Below are the density and mean nearest-neighbour distance of 11 crystals that contain nitrogen, as calculated using AM05 in VASP 6.6.1.

| crystal | density (g/cm³) | mean nearest-neighbour distance (Å) |
|---|---|---|
| Zr4CN3 (I4/mmm) | 7.2 | 2.2789 |
| HfWN2 (Cm) | 15.2 | 2.1837 |
| HfMo2N3 (P-3m1) | 11.1 | 2.1562 |
| HfRu2N3 (P-3m1) | 11.8 | 2.1337 |
| TaVCN (R3m) | 10.9 | 2.0979 |
| Sc3GaN4 (P-43m) | 4.0 | 2.0317 |
| Ta2VCN2 (Amm2) | 11.5 | 1.9976 |
| SiPbN2F2 (Cmmm) | 6.9 | 1.9110 |
| MnN (zinc blende) | 6.1 | 1.8240 |
| AlB2PN2 (I-4m2) | 3.2 | 1.7643 |
| AlGaBN3 (P3m1) | 4.5 | 1.7328 |

For mean nearest-neighbour distance, the extremes are Zr4CN3 at 2.2789 Å and AlGaBN3 at 1.7328 Å, the former being the largest and the latter the smallest in the table. There is a general tendency for the density to be higher where the mean nearest-neighbour distance is larger. This does not hold for every pair. Zr4CN3 has the larger mean nearest-neighbour distance (2.2789 Å against 2.1337 Å for HfRu2N3), yet its density is lower: 7.2 g/cm³ against 11.8 g/cm³.